The following table gives calculated bulk modulus and mean nearest-neighbour distance for 15 crystals of space group P3m1 that contain sulfur. The calculations used r2SCAN as implemented in VASP.

```
crystal    bulk modulus (GPa)  mean nearest-neighbour distance (Å)
AlAgS2                  85.35                                 2.41
Be3HgSeS3               79.30                                 2.18
Cd2HgS3                 59.70                                 2.55
Cd2HgSeS2               56.86                                 2.58
Mg2HgSeS2               55.65                                 2.50
Hg4SeS3                 55.43                                 2.59
Mg2SeS                  55.05                                 2.48
Cd4TeS3                 54.52                                 2.58
Hg2SeS                  53.29                                 2.60
Mg4TeS3                 52.65                                 2.48
Cd2HgTeS2               51.37                                 2.60
Hg4TeSe2S               48.10                                 2.66
CdHg2Te2S               43.71                                 2.70
MgHg2Te2S               43.14                                 2.65
Ge3TeSeS                34.28                                 2.65
```

Where the bulk modulus is higher, the mean nearest-neighbour distance is usually smaller. Cd2HgSeS2 has a higher bulk modulus than Mg4TeS3 (56.86 GPa against 52.65 GPa), yet its mean nearest-neighbour distance is larger, at 2.58 Å against 2.48 Å. Likewise, Cd2HgS3 and Mg2SeS do not follow the pattern. With 59.70 GPa, Cd2HgS3 has the higher bulk modulus of the two, compared with 55.05 GPa for Mg2SeS, yet the mean nearest-neighbour distance of Cd2HgS3 (2.55 Å) is larger than that of Mg2SeS (2.48 Å). The bulk modulus is highest for AlAgS2, with 85.35 GPa, and lowest for Ge3TeSeS, with 34.28 GPa.